**Overview of volume per atom and band gap on the k-point mesh in crystals of space group Pnma that contain sulfur**

The volume per atom and band gap on the k-point mesh shown here for 10 crystals of space group Pnma that contain sulfur come from PBE+U calculations run in VASP. Gaps under 0.1 eV are given as zero.

| crystal | volume per atom (Å³) | gap on the k-point mesh (eV) |
|---|---|---|
| GdScS3 | 21.78 | 1.77 |
| EuHo2S4 | 24.29 | 1.29 |
| EuDy2S4 | 24.52 | 1.29 |
| KMnSO4 | 17.09 | 1.36 |
| VSO4F | 12.87 | 1.78 |
| EuEr2S4 | 24.07 | 1.29 |
| EuDyCuS3 | 21.86 | 1.02 |
| CoSO4 | 11.81 | 3.01 |
| VSO5 | 12.37 | 1.84 |
| EuHfSe2S | 25.26 | 0.89 |

- With 25.26 Å³, EuHfSe2S has the largest volume per atom listed, while CoSO4 has the smallest at 11.81 Å³.
- In most cases, the crystals whose band gap on the k-point mesh is larger have a smaller volume per atom.
- Not every pair follows this. For EuHo2S4, the band gap on the k-point mesh is larger than for EuDyCuS3 (1.29 eV against 1.02 eV), but the volume per atom is larger (24.29 Å³ against 21.86 Å³).
- Averaged over the 4 crystals that contain oxygen, the volume per atom is 13.54 Å³. For the rest it is 23.63 Å³.